Calculated defect formation energy, outward shift of the neighbours and gap between filled and empty levels of point defects in crystals that contain selenium

For 6 point defects in crystals that contain selenium we calculated the defect formation energy, outward shift of the neighbours and gap between filled and empty levels with PBE, using VASP. The results are collected in the table below.

| crystal | crystal structure | defect | defect formation energy (eV) | mean outward shift of neighbours (Å) | gap between filled and empty levels (eV) |
|---|---|---|---|---|---|
| ZnHgTeSe | R3m | Te-on-Se antisite, cell of 28 atoms | 0.1 | 0.1 | 0.000 |
| CdHgTeSe | R3m | Hg-on-Se antisite, cell of 28 atoms | 2.5 | 0.3 | 0.000 |
| Cu2ZnSnSe4 | I-4 | Cu vacancy (site 1 of 2), cell of 31 atoms | 0.5 | -0.1 | 0.000 |
| SnPb4Se3S2 | R-3m | Pb vacancy (site 2 of 2), cell of 29 atoms | 1.8 | 0.1 | 0.000 |
| MgH2SeO5 | C2/c | Mg-on-Se antisite, cell of 36 atoms | 4.1 | 0.3 | 0.522 |
| ZnCd3SeS3 | P3m1 | S vacancy (site 3 of 3), cell of 31 atoms | 2.8 | -0.2 | 1.154 |

The Mg-on-Se antisite in MgH2SeO5 shows the highest defect formation energy (4.1 eV) and the Te-on-Se antisite in ZnHgTeSe the lowest (0.1 eV). In general, the gap between filled and empty levels tends to be larger where the defect formation energy is higher. The comparison of the Mg-on-Se antisite in MgH2SeO5 with the S vacancy in ZnCd3SeS3 runs counter to this trend. Although the Mg-on-Se antisite in MgH2SeO5 has the higher defect formation energy of the two (4.1 eV against 2.8 eV), its gap between filled and empty levels is smaller (0.522 eV against 1.154 eV). Separating the table into the 3 crystals that contain zinc and the others gives mean defect formation energies of 1.1 eV and 2.8 eV respectively.

In each case the defect carries no charge, and the energy is referenced to exchange of atoms with the pure elements.